The table lists the band gap and Poisson's ratio of 13 crystals of space group Pm that contain antimony, calculated with PBEsol in the unnamed plane-wave code.

```
crystal	band gap (eV)	Poisson's ratio
Li2YSbTe3Se	0.9	0.264
SbAs3	0.0	0.259
Al3InSb3As	0.2	0.278
Al4Ga2Sb3P3	0.3	0.266
Al4Ga2Sb3As3	0.4	0.263
TaSbO5	1.3	0.333
Al3Ga2InSb6	0.5	0.268
SbP3	0.0	0.281
Al4Ga2Sb3AsP2	0.3	0.265
Al4Ga2Sb3As2P	0.3	0.264
Ga6SbAs2P3	0.3	0.243
Bi3Sb	0.0	0.311
BiSbAs2O8	3.2	0.234
```

Across this table, Poisson's ratio and band gap are not clearly related.